The values in this table are Poisson's ratio and Debye temperature for 11 crystals that contain beryllium, calculated in VASP at the r2SCAN level.

| crystal | Poisson's ratio | elastic Debye temperature (K) |
|---|---|---|
| HfBeAg2S4 (I-42m) | 0.4013 | 203.54 |
| MnBeSe2 (P-4m2) | 0.3156 | 304.08 |
| Be2SiSnSb2As2 (P1) | 0.2193 | 346.55 |
| Be2SiSnSbAs3 (P1) | 0.2174 | 372.52 |
| BeGeAs2 (I-42d) | 0.1996 | 420.27 |
| Be2SiGeAs3P (P1) | 0.1979 | 484.93 |
| Be6BiAsP2 (Fmm2) | 0.2075 | 491.50 |
| Be2SiGeAs2P2 (P1) | 0.1960 | 526.45 |
| BeSO4 (I-4) | 0.1211 | 549.80 |
| Be2Ge (antifluorite) | 0.2267 | 573.43 |
| Be2SiGeAsP3 (P1) | 0.1951 | 575.40 |

In most cases, a crystal whose Poisson's ratio is higher has a Debye temperature that is lower. The trend does not hold everywhere. Be2Ge has a higher Poisson's ratio than BeGeAs2 (0.2267 vs. 0.1996), and still its Debye temperature (573.43 K) is higher than that of BeGeAs2 (420.27 K).